This table contains 14 crystals that contain sulfur. Their effective hole mass and band gap were not taken from experiment but calculated with mTASK in VASP. Prior to these calculations, all structures were relaxed with r2SCAN. No calculation is required for the mean atomic mass, which is fixed by the formula.

```
crystal    structure  hole mass (mₑ)  band gap (eV)  mean atomic mass (u)
Zn3BeS4        P-43m             0.5            4.9                 41.67
Sn2SO3          R-3m             2.7            3.4                 52.91
In2SeS2         Imm2             1.1            1.8                 74.55
LiTa2AgS6         R3             1.0            1.2                 66.91
Cd3TeSeS        Imm2             0.4            2.0                 95.98
Ca5SeS4         C2/m             0.6            4.1                 40.76
CuInS2         P-4m2             0.4            0.9                 60.62
Ca6Si2SO        C2/m             0.4            1.6                 34.47
Mg3Hg2S5       I-4m2             0.8            2.2                 63.44
Ca3SiS          Imma             0.9            1.7                 36.08
Al2SeS2         Imm2             0.9            2.8                 39.41
Zn3TeSeS        Imm2             0.3            2.7                 72.46
Ba5SeS4         C2/m             0.9            4.2                 89.39
AlAg2BS4         I-4             1.0            3.6                 47.72
```

The effective hole mass and the band gap appear to be unrelated for the crystals listed here. The largest effective hole mass in the table is found for Sn2SO3 (2.7 mₑ), the smallest for Zn3TeSeS (0.3 mₑ).